Here are 8 films that contain sulfur, with their electron affinity and minimum direct gap as calculated with PW91 using PySCF. Before these calculations, the crystal structures had been relaxed with PBEsol.

| crystal | crystal structure | film | electron affinity (eV) | minimum direct gap (eV) |
|---|---|---|---|---|
| AlAgS2(110) | I-42d | 9.9 Å | 4.1 | 2.15 |
| CdS(110) | zinc blende | 8.2 Å | 4.3 | 1.77 |
| BaS(110) | – | 11 Å, Ba at the surface | 2.0 | 1.64 |
| In2TeS(100) | Pmn2_1 | 4.2 Å | 4.3 | 1.18 |
| PbS(001) | rock salt | 17.7 Å | 3.4 | 0.99 |
| Hg2SeS(11-20) | P3m1 | 8.5 Å | 4.5 | 0.98 |
| HgS(110) | zinc blende | 8.3 Å | 4.6 | 0.84 |
| Ba3Pb2S5(110) | – | 11 Å, Pb at the surface | 4.6 | 0.62 |

Looking at minimum direct gap alone, AlAgS2(110) leads with 2.15 eV, and Ba3Pb2S5(110) trails with 0.62 eV. As a rule, the minimum direct gap falls as the electron affinity rises in this table. Not every pair fits. With an electron affinity of 4.3 eV, CdS(110) is ahead of PbS(001) at 3.4 eV, but its minimum direct gap of 1.77 eV is larger than the 0.99 eV of PbS(001).